Each row is one of 6 crystals of space group P-4m2 that contain nickel, with its elastic constant C12, lattice parameter c and elastic constant C33 as calculated with MEAM in LAMMPS.

```
crystal      C12 (GPa)   c (Å)  C33 (GPa)
FeCo4Ni3        173.20   7.079        280
Fe2Co3Ni3       163.70   7.124        279
MnCo4Ni3        154.49   7.094        263
CrFe2Co2Ni7     152.02  10.671        263
Mn2Co3Ni3       149.64   7.105        250
MnFe2Co2Ni7     147.24  10.698        274
```

There's a trend here: go to a higher elastic constant C12 and the lattice parameter c tends to be smaller. One exception is Fe2Co3Ni3 against MnCo4Ni3: Fe2Co3Ni3 has the higher elastic constant C12 (163.70 GPa against 154.49 GPa), yet its lattice parameter c is larger, 7.124 Å against 7.094 Å. Nothing in the table has an elastic constant C12 above that of FeCo4Ni3, 173.20 GPa, or below that of MnFe2Co2Ni7, 147.24 GPa.